## Calculated lattice parameter a, elastic constant C11 and Debye temperature of crystals of the CsCl type that contain mercury

This data set lists the lattice parameter a, elastic constant C11 and Debye temperature of 6 crystals of the CsCl type that contain mercury, all calculated with PET-OMat-S in UPET 0.3.1.

```
crystal   a (Å)  C11 (GPa)  elastic Debye temperature (K)
BaHg     4.2237         42                         134.54
SrHg     4.0126         54                         160.80
CaHg     3.8017         52                         174.88
YHg      3.7253         87                         189.18
LuHg     3.6459         95                         175.35
LiHg     3.3339         62                         202.71
```

- Of all entries, BaHg has the largest lattice parameter a, at 4.2237 Å, while LiHg has the smallest lattice parameter a, at 3.3339 Å.
- The Debye temperatures and lattice parameters a in the table broadly move in opposite directions, so that a crystal with a higher Debye temperature usually has a smaller lattice parameter a.
- Set against LuHg, YHg breaks the pattern: with 189.18 K its Debye temperature is higher than the 175.35 K of LuHg, but with 3.7253 Å its lattice parameter a is larger than the 3.6459 Å of LuHg.
- The lattice parameter a increases throughout the series CaHg 3.8017 Å, SrHg 4.0126 Å, BaHg 4.2237 Å, in which only one element changes, going down its group.